## Mean nearest-neighbour distance and formation energy in crystals of four elements

The following table contains the mean nearest-neighbour distance and formation energy of 13 crystals of four elements. None of the values are measured. They were obtained from calculations with MACE-MPA-0 in MACE 0.3.16. Unlike the other columns, the mean atomic mass is not calculated but is fixed by the chemical formula.

| crystal | mean nearest-neighbour distance (Å) | mean atomic mass (u) | formation energy (eV/atom) |
|---|---|---|---|
| Ba3Cu4PbTe8 (I4mm) | 2.8318 | 118 | −0.748 |
| SrSi2PbO6 (P4/mmm) | 2.0152 | 45 | −2.380 |
| CaHf2ZnO6 (P4/mmm) | 2.2054 | 56 | −2.785 |
| HfTiSiGe (P2_1/m) | 2.5766 | 82 | −0.706 |
| Co5Ni3SiGe3 (P3m1) | 2.3590 | 60 | −0.228 |
| Mg2ZnHgO4 (I4mm) | 2.0784 | 47 | −1.751 |
| Ba3Ti2SnO9 (Cmmm) | 2.1749 | 51 | −2.916 |
| HfTiGe2O8 (Cm) | 1.9174 | 42 | −2.572 |
| InAgPdRe (F-43m) | 2.8134 | 129 | 0.518 |
| KHf2AlO6 (P4/mmm) | 2.1977 | 52 | −2.583 |
| Zn4PbTe4Se (R3m) | 2.6752 | 106 | −0.452 |
| FeCoNi4Pt6 (I4/mmm) | 2.6527 | 127 | −0.128 |
| Zr2TaGeO8 (P-4m2) | 2.0147 | 47 | −2.807 |

In general, the mean atomic mass is higher where the mean nearest-neighbour distance is larger, with some exceptions. The comparison of Ba3Cu4PbTe8 with InAgPdRe runs against this pattern. Although Ba3Cu4PbTe8 has a larger mean nearest-neighbour distance (2.8318 Å versus 2.8134 Å), its mean atomic mass of 118 u is lower than that of InAgPdRe (129 u). Among the crystals in the table, Ba3Cu4PbTe8 has the largest mean nearest-neighbour distance, at 2.8318 Å, and HfTiGe2O8 the smallest, at 1.9174 Å.